Each row of the table is one of 8 films with (100) faces that contain nickel, with its density of states near the Fermi level, surface energy, work function and maximum atomic spin moment as obtained from PBEsol calculations in the unnamed code.

| crystal | crystal structure | film | DOS within 0.2 eV of the Fermi level (states/eV per atom) | surface energy (J/m²) | work function (eV) | max. spin moment of an atom (μB) |
|---|---|---|---|---|---|---|
| MnGaNi2(100) | I4/mmm | 5.6 Å | 0.684 | 2.118 | 4.5 | 3.8 |
| NbNiGe2(100) | P4/nmm | 11.0 Å | 0.849 | 2.054 | 4.6 | 0.0 |
| Fe2Ni(100) | C2/m | 18.4 Å | 0.955 | 2.453 | 5.0 | 2.8 |
| CoNiCu(100) | I4mm | 6.2 Å | 1.115 | 2.540 | 4.6 | 1.9 |
| Al4Co3Ni2Ru3(100) | P2/m | 6.1 Å | 1.150 | 2.380 | 4.9 | 1.2 |
| FeNi(100) | C2/m | 4.1 Å | 1.156 | 2.333 | 5.0 | 2.8 |
| Fe3CoNi3(100) | Imm2 | 6.2 Å | 1.166 | 2.728 | 4.4 | 2.9 |
| CrNi3(100) | I4/mmm | 5.2 Å | 1.505 | 2.893 | 4.8 | 2.6 |

The two ends of the surface energy column are CrNi3(100), whose value of 2.893 J/m² is the highest, and NbNiGe2(100), whose value of 2.054 J/m² is the lowest. In this table, a higher density of states near the Fermi level mostly goes along with a higher surface energy. One exception is FeNi(100) compared with Fe2Ni(100): its density of states near the Fermi level is higher, 1.156 states/eV per atom against 0.955 states/eV per atom, but its surface energy of 2.333 J/m² is lower than the 2.453 J/m² of Fe2Ni(100).